# Density of states near the Fermi level, distance to the site's neighbours and change in volume per atom of point defects in crystals that contain yttrium

Here are density of states near the Fermi level, distance to the site's neighbours and change in volume per atom for 14 point defects in crystals that contain yttrium. All values come from r2SCAN calculations run in VASP 6.6.1.

```
crystal    crystal structure                      defect  DOS within 0.4 eV of the Fermi level (states/eV per atom)  mean distance to neighbours (Å)  change in volume (%)
Ba2YCu3O7               Pmmm                    16.7% In                                                       0.18                             2.08                   4.0
YAl2             cubic Laves  Si-doped, cell of 24 atoms                                                       0.42                             2.78                  -1.1
YSe                rock salt                     6.25% P                                                       0.49                             2.74                  -0.1
YB6                    Pm-3m                     8.33% C                                                       0.16                             1.66                  -2.0
YSc6N7                  R-3m                     4.76% O                                                       0.07                             2.32                  -0.2
YB2                   P6/mmm                       25% C                                                       0.23                             1.83                  -6.5
Y4TeSe2                 R-3m                       25% P                                                       0.59                             2.79                  -0.4
YNi4B                 P6/mmm                       25% C                                                       0.55                             1.98                  -0.4
YTi2Ga4               I4/mmm  Si-doped, cell of 28 atoms                                                       0.70                             2.77                  -0.5
YAl3              Cu3Au type                    12.5% Ca                                                       0.29                             3.00                   0.3
YC2                   I4/mmm  Hf-doped, cell of 24 atoms                                                       0.25                             2.51                  -3.2
YRu3B2                P6/mmm                     16.7% C                                                       0.59                             2.12                  -0.6
YP                 rock salt                      25% Zr                                                       0.19                             2.78                  -5.9
YIr2             cubic Laves  Pd-doped, cell of 24 atoms                                                       0.65                             2.70                   0.2
```

There is no obvious pattern linking distance to the site's neighbours to change in volume per atom among these crystals.